### Crystals of space group P6_3/mmc: minimum direct gaps from calculations

What you see in the table are the minimum direct gaps of 7 crystals of space group P6_3/mmc, calculated with optB88-vdW using CP2K. The crystal structures were relaxed beforehand with PBEsol, and these calculations start from those structures. We didn't compute the mean atomic mass. It is set by the formula of each crystal.

| crystal | minimum direct gap (eV) | mean atomic mass (u) |
|---|---|---|
| ScBiO3 | 1.6 | 60.4 |
| SiGe | 0.7 | 50.4 |
| ScInO3 | 2.4 | 41.6 |
| AlInO3 | 2.7 | 38.0 |
| MgMoN2 | 1.7 | 37.1 |
| LiNbO2 | 1.7 | 33.0 |
| ScGaO3 | 3.0 | 32.5 |

- If you sort by mean atomic mass, the minimum direct gap tends to drop as you go along. It is a tendency, not a strict rule.
- AlInO3 and LiNbO2 go against the trend. AlInO3 has the higher mean atomic mass of the two (38.0 u versus 33.0 u), but its minimum direct gap of 2.7 eV is larger than the 1.7 eV we get for LiNbO2.
- LiNbO2 and ScGaO3 have nearly the same mean atomic mass, 33.0 u and 32.5 u, but their minimum direct gap differs clearly: 1.7 eV against 3.0 eV.
- Of all the crystals here, ScGaO3 has the largest minimum direct gap, at 3.0 eV, and SiGe has the smallest, at 0.7 eV.